Here we look at 17 crystals that contain aluminium. Their effective hole mass and volume per atom were calculated in VASP 6.6.1 with PBE, and the table below shows the results.

```
crystal	structure	hole mass (mₑ)	volume per atom (Å³)
Al5Sb2As3	C2	0.223	26.0
AlGaIn4As2P4	Cm	0.096	25.4
Al3In2As4P	Cm	0.405	25.2
AlInCu2Se4	P-3m1	0.635	25.0
Al2Ga5InAs8	Cm	0.075	24.4
Al2In2AsP3	R3m	0.210	24.2
AlGaAsP	Pmm2	0.210	22.2
NaLiAl2S4	P3m1	1.021	22.0
Al12SbAsP10	Amm2	0.396	21.7
AlBSbP	P3m1	0.264	19.8
AlGaBP3	C222_1	0.315	17.3
AlB2SbP2	P3m1	0.278	17.0
LuAlCdC2	P-4m2	0.635	16.3
ScAlIn2N4	Cm	1.405	14.3
La2LuAlO6	R-3	1.496	12.9
LuScAl2O6	Pmma	1.171	9.9
Al3BN4	Cmc2_1	0.686	9.3
```

There is a general tendency in the table for the volume per atom to decrease as the effective hole mass increases. Not every pair follows the trend. Compare AlInCu2Se4 and AlBSbP: the effective hole mass is 0.635 mₑ for AlInCu2Se4 and 0.264 mₑ for AlBSbP, while the volume per atom is 25.0 Å³ and 19.8 Å³, so here the volume per atom is larger for the crystal whose effective hole mass is larger. Of all the crystals here, Al5Sb2As3 has the largest volume per atom (26.0 Å³), while Al3BN4 has the smallest (9.3 Å³). For the 3 crystals in the table that contain lutetium, the volume per atom averages 13.0 Å³. The other crystals have a mean volume per atom of 21.0 Å³.